### Calculated effective electron mass and minimum direct gap of crystals of space group Amm2

For 6 crystals of space group Amm2, the effective electron mass and minimum direct gap were calculated with GLLB-SC, using GPAW. The values are collected below. The crystal structures were relaxed beforehand with HSE06, a different method from the one used for these values. The mean atomic mass is not a calculated result. It follows directly from the formula.

```
crystal	electron mass (mₑ)	mean atomic mass (u)	minimum direct gap (eV)
B8SbAsP6	0.31	29	1.6
Al3InP4	0.35	40	2.6
Li8SnPbO8	0.71	28	4.1
Li8SiSnO8	0.76	18	6.5
Li8ZrSnO8	0.76	22	6.3
BaTiO3	0.98	47	4.8
```

Sorting by minimum direct gap roughly sorts by effective electron mass as well, in the same direction. Compare Li8SiSnO8 and BaTiO3: the minimum direct gap is 6.5 eV for Li8SiSnO8 and 4.8 eV for BaTiO3, while the effective electron mass is 0.76 mₑ and 0.98 mₑ. So here the larger minimum direct gap goes with the smaller effective electron mass. The minimum direct gap is largest for Li8SiSnO8 (6.5 eV) and smallest for B8SbAsP6 (1.6 eV).